Calculated degree of spin polarisation near the Fermi level and density of states near the Fermi level of crystals of space group P-3m1

Below, 6 crystals of space group P-3m1 are listed together with their degree of spin polarisation near the Fermi level and density of states near the Fermi level. All values were obtained from calculations with optB86b-vdW in VASP 6.6.1. The structures used had been relaxed beforehand with PBE.

| crystal | degree of spin polarisation (%) | DOS within 0.2 eV of the Fermi level (states/eV per atom) |
|---|---|---|
| ZrVPb2S6 | 38.21 | 0.34 |
| Ba2ZrVS6 | 53.54 | 0.36 |
| Sr2ZrVS6 | 51.18 | 0.37 |
| Ca2ZrVS6 | 48.94 | 0.39 |
| HfV2O6 | 100.00 | 0.58 |
| NbMnP2 | 11.21 | 0.59 |

In the present data, the degree of spin polarisation near the Fermi level and the density of states near the Fermi level are not related in any evident way. A steady rise of the degree of spin polarisation near the Fermi level is found along the series Ca2ZrVS6 48.94 %, Sr2ZrVS6 51.18 %, Ba2ZrVS6 53.54 %, where only one element changes down a group. The degree of spin polarisation near the Fermi level ranges from 11.21 % for NbMnP2 to 100.00 % for HfV2O6.